Here we compare band gap on the k-point mesh and lattice parameter a for 10 crystals of space group P-31c. The values come from calculations with PBE+U, run in VASP. A gap below 0.1 eV counts as zero.

| crystal | gap on the k-point mesh (eV) | a (Å) |
|---|---|---|
| NdCoSeO6 | 2.41 | 4.939 |
| Na2Co2B2O7 | 0.41 | 5.005 |
| LiZnCrF6 | 3.89 | 5.063 |
| Mn2Ag2B2O7 | 0.00 | 5.108 |
| CaLiFeF6 | 4.17 | 5.192 |
| LiCrHgF6 | 2.56 | 5.241 |
| CaZnNiF6 | 5.12 | 5.299 |
| LiCrPbF6 | 3.73 | 5.300 |
| MnCuHgF6 | 0.00 | 5.502 |
| SrFePdF6 | 0.00 | 5.750 |

Compare lattice parameter a with band gap on the k-point mesh. No clear pattern emerges in this table. A mean band gap on the k-point mesh of 3.59 eV holds for the 4 crystals that contain lithium. The remaining crystals average 1.32 eV.